The table below gives mean nearest-neighbour distance and formation energy for 9 crystals that contain magnesium, all calculated with PBEsol using VASP.

| crystal | structure | mean nearest-neighbour distance (Å) | formation energy (eV/atom) |
|---|---|---|---|
| Mg7Al | P-6m2 | 3.09 | 0.0171 |
| Y2Mg3Ag5 | Amm2 | 2.73 | -0.0762 |
| MgHg2Te2Se | I-4m2 | 2.73 | -0.3688 |
| Mg2Cd2SeS3 | P3m1 | 2.50 | -0.9659 |
| Y3MgO | Pm-3m | 2.59 | -1.2866 |
| MgCdHgO3 | Cm | 2.07 | -1.3025 |
| MgCuO2 | Amm2 | 1.98 | -1.6592 |
| Mg2Re2O7 | Fd-3m | 2.00 | -1.8177 |
| Mg3CdO4 | P-43m | 2.01 | -2.2548 |

Formation energy ranges from -2.2548 eV/atom for Mg3CdO4 up to 0.0171 eV/atom for Mg7Al. Where the mean nearest-neighbour distance is larger, the formation energy is usually higher too. One case against the trend: for Mg3CdO4 the mean nearest-neighbour distance is 2.01 Å and the formation energy is -2.2548 eV/atom, for MgCuO2 the mean nearest-neighbour distance is 1.98 Å and the formation energy is -1.6592 eV/atom. The larger mean nearest-neighbour distance here comes with the lower formation energy. Not every crystal here is known to be makeable. Calculations like these don't answer that question, and some of the crystals exist only on paper.